### Listing of mean nearest-neighbour distance and density for crystals of three elements

Runs with Stillinger-Weber in LAMMPS 22 Jul 2025 give the mean nearest-neighbour distance and density of 11 crystals of three elements shown below. The formula alone fixes the mean atomic mass, so no calculation enters that column.

| crystal | structure | mean nearest-neighbour distance (Å) | density (g/cm³) | mean atomic mass (u) |
|---|---|---|---|---|
| Zn4SeS3 | R3m | 2.357 | 4.40 | 55 |
| Zn5SeS4 | I-4m2 | 2.359 | 4.34 | 53 |
| Zn4TeSe3 | Amm2 | 2.485 | 5.34 | 78 |
| CdHgS2 | F-43m | 2.529 | 6.27 | 94 |
| Cd8Se3S5 | Pm | 2.543 | 5.20 | 81 |
| ZnCd5Se6 | P3m1 | 2.571 | 5.69 | 92 |
| Cd4HgSe5 | P6_3mc | 2.621 | 6.25 | 105 |
| Cd3Te2S | Cm | 2.643 | 5.63 | 104 |
| ZnCd2Te3 | Pm | 2.710 | 5.82 | 112 |
| CdHg3Te4 | R3m | 2.798 | 7.53 | 153 |
| Cd2HgTe3 | P3m1 | 2.801 | 6.60 | 135 |

As a rule, where the mean nearest-neighbour distance is larger, the mean atomic mass is higher too. Not every pair follows the rule. The mean nearest-neighbour distance of Zn5SeS4 is larger than that of Zn4SeS3, 2.359 Å against 2.357 Å, yet its mean atomic mass, 53 u, is lower than that of Zn4SeS3, 55 u. At the top in mean nearest-neighbour distance stands Cd2HgTe3 with 2.801 Å, at the bottom Zn4SeS3 with 2.357 Å.